For 7 crystals of space group P4/nmm, the table lists lattice parameter a, minimum direct gap and density. These are calculated values, obtained with revPBE+D3(BJ) in CP2K 2026.2.

| crystal | a (Å) | minimum direct gap (eV) | density (g/cm³) |
|---|---|---|---|
| BiIO | 4.018 | 1.8 | 8.1 |
| SnPbO2 | 3.963 | 1.9 | 7.9 |
| BiClO | 3.936 | 2.7 | 7.7 |
| ZnSe | 4.078 | 1.3 | 5.9 |
| RbAgO | 4.828 | 0.6 | 4.5 |
| RbKO | 4.689 | 1.5 | 3.1 |
| RbNaO | 4.592 | 1.1 | 3.0 |

Broadly, the larger the minimum direct gap, the smaller the lattice parameter a, though the rule is not strict. RbKO goes against this: its minimum direct gap is larger than that of ZnSe (1.5 eV against 1.3 eV), yet its lattice parameter a is larger (4.689 Å against 4.078 Å). If you take the 3 crystals that contain rubidium, their mean minimum direct gap comes to 1.1 eV, against 1.9 eV for the remainder. BiClO has the largest minimum direct gap in the table, at 2.7 eV, and RbAgO the smallest, at 0.6 eV.